### Calculated net spin moment per atom, degree of spin polarisation near the Fermi level and density of states near the Fermi level of crystals of space group P4/mmm

All entries in the table below, the net spin moment per atom, degree of spin polarisation near the Fermi level and density of states near the Fermi level of 8 crystals of space group P4/mmm, are results of calculations with PBEsol performed in VASP 6.6.1. All structures were first relaxed with PBE and then used as they were.

```
crystal    net moment per atom (μB)  degree of spin polarisation (%)  DOS within 0.2 eV of the Fermi level (states/eV per atom)
La2TiFeO6                       0.3                             38.9                                                      0.319
BaCo2Bi2O                       0.5                             27.8                                                      1.082
SrFe2SnO6                       0.7                              1.0                                                      0.317
CaFe2PbO6                       0.7                             25.2                                                      0.229
SrFe2PbO6                       0.7                             20.6                                                      0.223
BaFe2PbO6                       0.7                             13.8                                                      0.233
Co7Cu                           1.4                             73.4                                                      1.157
Fe2Co3Ni5                       1.4                             78.0                                                      1.396
```

In this set, no crystal exceeds Fe2Co3Ni5 in density of states near the Fermi level (1.396 states/eV per atom), and none falls below SrFe2PbO6 (0.223 states/eV per atom). On the whole, the density of states near the Fermi level is higher in crystals whose degree of spin polarisation near the Fermi level is higher, although not in every case. The tendency breaks down for CaFe2PbO6 and SrFe2SnO6: CaFe2PbO6 has the higher degree of spin polarisation near the Fermi level of the two (25.2 % against 1.0 %), yet its density of states near the Fermi level (0.229 states/eV per atom) is lower than that of SrFe2SnO6 (0.317 states/eV per atom). No simple group trend appears in CaFe2PbO6 0.229 states/eV per atom, SrFe2PbO6 0.223 states/eV per atom, BaFe2PbO6 0.233 states/eV per atom: as one element moves down its group, the density of states near the Fermi level does not change monotonically.